## Results for crystals that contain tellurium: elastic constant C13, elastic constant C11, Poisson's ratio and minimum direct gap

The elastic constant C13, elastic constant C11, Poisson's ratio and minimum direct gap of 13 crystals that contain tellurium were computed in the unnamed plane-wave code at the HSE06 level and are listed here.

```
crystal     structure  C13 (GPa)  C11 (GPa)  Poisson's ratio  minimum direct gap (eV)
Al3CuP2Te2      P-4m2         53      128.2           0.2858                     1.40
CdTe              R3m         26       60.4           0.3357                     1.53
Al2HgTe4        P-42m         22       51.1           0.2715                     1.59
Zn2AlAuTe4      I-42m         41       70.8           0.3023                     1.64
Zn2AlAgTe4      I-42m         38       65.2           0.3040                     1.98
NaZn2AlTe4      I-42m         32       52.8           0.3375                     2.10
Mg2Cd3Te5       I-4m2         33       61.5           0.3355                     2.13
ZnTe              R3m         25       81.9           0.2835                     2.17
CaAl2Te4        P-42m         18       38.0           0.3997                     2.21
Al2CdTe4        P-42m         21       50.7           0.2739                     2.28
MgCdTe2         P-4m2         32       61.0           0.3362                     2.30
ZnAl2Te4        P-42m         24       56.8           0.2462                     2.35
MgTe              R3m         25       56.3           0.3402                     3.30
```

The Poisson's ratio ranges from 0.2462 for ZnAl2Te4 to 0.3997 for CaAl2Te4. In this table, the elastic constant C11 and the Poisson's ratio show no clear relation. ZnAl2Te4 and MgTe match closely in elastic constant C11 (56.8 GPa, 56.3 GPa) yet not in Poisson's ratio (0.2462, 0.3402).